**Computed gap between filled and empty levels, distance to the site's neighbours, substitution energy and change in volume per atom of point defects in crystals that contain nitrogen**

We computed gap between filled and empty levels, distance to the site's neighbours, substitution energy and change in volume per atom with HSE06 in VASP 6.6.1 for 7 point defects in crystals that contain nitrogen, and the table gives the results.

```
crystal  crystal structure                      defect  gap between filled and empty levels (eV)  mean distance to neighbours (Å)  substitution energy (eV)  change in volume (%)
Si2SnN4                 Cc   C-doped, cell of 28 atoms                                      2.35                           1.8424                     2.879                  1.09
BN             zinc blende  In-doped, cell of 54 atoms                                      5.34                           1.9011                    10.739                  5.25
SiN2                  Pa-3  Ge-doped, cell of 24 atoms                                      5.98                           1.9598                     2.741                  2.00
PtN2                  Pa-3  Au-doped, cell of 24 atoms                                      0.00                           2.1416                     3.906                  1.94
Al6C3N2               R-3m   P-doped, cell of 44 atoms                                      0.00                           2.1867                     1.474                  2.64
Mg3BN3            P6_3/mmc   P-doped, cell of 56 atoms                                      1.70                           2.3157                     2.432                  3.63
Hf3N4                I-43d  La-doped, cell of 28 atoms                                      0.00                           2.4707                     4.393                  4.39
```

For most of these crystals, a larger gap between filled and empty levels goes along with a smaller distance to the site's neighbours. The tendency does not hold for Ge-doped SiN2 compared with C-doped Si2SnN4. Although the gap between filled and empty levels of Ge-doped SiN2 is larger, at 5.98 eV against 2.35 eV, its distance to the site's neighbours of 1.9598 Å is larger than the 1.8424 Å of C-doped Si2SnN4. The same thing happens with P-doped Mg3BN3 and Au-doped PtN2. Here P-doped Mg3BN3 has the larger gap between filled and empty levels, 1.70 eV against 0.00 eV, yet its distance to the site's neighbours is larger: 2.3157 Å for P-doped Mg3BN3 and 2.1416 Å for Au-doped PtN2.

Defect energies here are for neutral defects, with atoms taken from or given to the pure elements.